Here we collect the minimum optical phonon frequency, density, maximum zone-centre phonon frequency without LO shift and shear modulus of 11 crystals of space group P4/mmm. The values come from calculations with MACE-MPA-0, run in MACE.

\begin{tabular}{lrrrr}
\hline
crystal & min. optical phonon at Γ (cm⁻¹) & density (g/cm³) & max. phonon at Γ, no LO shift (cm⁻¹) & shear modulus (GPa) \\
\hline
Hf2VCo & 74 & 11.55 & 200 & 56.5 \\
Nb2AgRu & 67 & 9.62 & 159 & 55.4 \\
Al2CuRu3 & 115 & 8.70 & 297 & 106.7 \\
Zn3Ni2Cu & 97 & 8.43 & 225 & 48.4 \\
FeGe2 & 111 & 7.69 & 228 & 63.7 \\
Zn3GeO4 & -220 & 6.17 & 451 & 39.0 \\
CaAl2PbO6 & -72 & 5.97 & 604 & 61.1 \\
BaAl2SnO6 & -166 & 5.94 & 742 & 36.8 \\
ZrSiN2 & -519 & 5.43 & 516 & 48.9 \\
NaAs & 112 & 3.93 & 184 & 22.0 \\
LaSc2S4Br & 11 & 3.01 & 256 & 15.6 \\
\hline
\end{tabular}

The shear modulus tends to follow the density. When the density is higher, the shear modulus is mostly higher. Nb2AgRu and FeGe2 break the pattern. The density is 9.62 g/cm³ for Nb2AgRu and 7.69 g/cm³ for FeGe2. The shear modulus is 55.4 GPa for Nb2AgRu and 63.7 GPa for FeGe2, so that of Nb2AgRu is lower. Zn3Ni2Cu likewise goes against the tendency when set beside CaAl2PbO6. Its density of 8.43 g/cm³ exceeds the 5.97 g/cm³ of CaAl2PbO6. However, the shear modulus of Zn3Ni2Cu is lower: 48.4 GPa, against 61.1 GPa for CaAl2PbO6. A mean shear modulus of 68.2 GPa holds for the 3 crystals that contain aluminium. The other crystals have a mean shear modulus of 43.7 GPa.

The table lists imaginary frequencies as negative numbers. Any such mode means the structure is not stable as given.